# Calculated substitution energy, distance to the site's neighbours, change in volume per atom and density of states near the Fermi level of point defects in crystals that contain silicon

In the following table, 9 point defects in crystals that contain silicon are compared by their substitution energy, distance to the site's neighbours, change in volume per atom and density of states near the Fermi level, as calculated with PBE in VASP.

| crystal | crystal structure | defect | substitution energy (eV) | mean distance to neighbours (Å) | change in volume (%) | DOS within 0.4 eV of the Fermi level (states/eV per atom) |
|---|---|---|---|---|---|---|
| Ca2Si3C | R32 | Cl-doped, cell of 24 atoms | -1.7 | 2.63 | 12.303 | 0.342 |
| Si4Ge2SnC3 | R3m | P-doped, cell of 30 atoms | -0.8 | 2.27 | -1.072 | 0.184 |
| NiSi2 | fluorite | Co-doped, cell of 24 atoms | -0.6 | 2.32 | -1.108 | 0.261 |
| SiPb | wurtzite | Ge-doped, cell of 36 atoms | -0.5 | 2.49 | -1.876 | 0.136 |
| HfTiSiC | Pmc2_1 | S-doped, cell of 32 atoms | -0.3 | 2.40 | 2.667 | 0.402 |
| PtSi | Pnma | Co-doped, cell of 32 atoms | 0.1 | 2.60 | -1.471 | 0.269 |
| Ta2NbSi6 | C222 | V-doped, cell of 36 atoms | 0.4 | 2.66 | -0.968 | 0.327 |
| CoNiSi4 | P4/mmm | Ru-doped, cell of 24 atoms | 0.7 | 2.41 | 2.627 | 0.238 |
| CoSi2 | fluorite | Ag-doped, cell of 24 atoms | 2.9 | 2.53 | 3.966 | 0.297 |

At 0.402 states/eV per atom, S-doped HfTiSiC has the highest density of states near the Fermi level in the table, and Ge-doped SiPb, at 0.136 states/eV per atom, has the lowest. As a rule, though with some exceptions, the density of states near the Fermi level is higher for crystals whose change in volume per atom is larger. Compared with Co-doped PtSi, P-doped Si4Ge2SnC3 has a larger change in volume per atom (-1.072 % versus -1.471 %) but a lower density of states near the Fermi level (0.184 states/eV per atom versus 0.269 states/eV per atom), contrary to the general pattern. With almost equal change in volume per atom values of 2.667 % and 2.627 %, S-doped HfTiSiC and Ru-doped CoNiSi4 nevertheless show distinctly different density of states near the Fermi level values, 0.402 states/eV per atom and 0.238 states/eV per atom. Only neutral defects are treated, and the energies assume exchange of atoms with the pure elements.